### Volume per atom and density of selected crystals that contain sulfur

Below, 14 crystals that contain sulfur with their volume per atom and density, each value calculated at the PBEsol level in VASP 6.6.1.

| crystal | volume per atom (Å³) | density (g/cm³) |
|---|---|---|
| Na3BSeS2 (C2/c) | 21.511 | 2.458 |
| YInMoSnS8 (I-4m2) | 24.745 | 3.774 |
| Li2TaNbS6 (P4/m) | 19.131 | 4.167 |
| Cu2SiSeS2 (Imm2) | 18.180 | 4.541 |
| Mn5S8 (C2/m) | 14.533 | 4.668 |
| Cu5SeS4 (R3m) | 17.419 | 5.004 |
| Zn4TeSeS2 (Pmm2) | 22.039 | 5.012 |
| Fe2S3 (R-3c) | 13.146 | 5.252 |
| Cd7Se6S (Imm2) | 27.724 | 5.531 |
| NiAsS (Immm) | 16.524 | 5.550 |
| ReWS6 (P4/m) | 20.316 | 5.746 |
| InTlS2 (P6_3/mmc) | 23.333 | 6.820 |
| CrNiTeS (P3m1) | 16.022 | 7.005 |
| SnPb2TeS2 (Immm) | 27.421 | 7.316 |

- Of all entries, SnPb2TeS2 has the highest density, at 7.316 g/cm³. Na3BSeS2 has the lowest, at 2.458 g/cm³.
- I see no consistent connection between volume per atom and density in these data.
- The relation used here is density equals mean atomic mass over volume per atom, times 1.6605 when the mass is in u, the volume in Å³ and the density in g/cm³.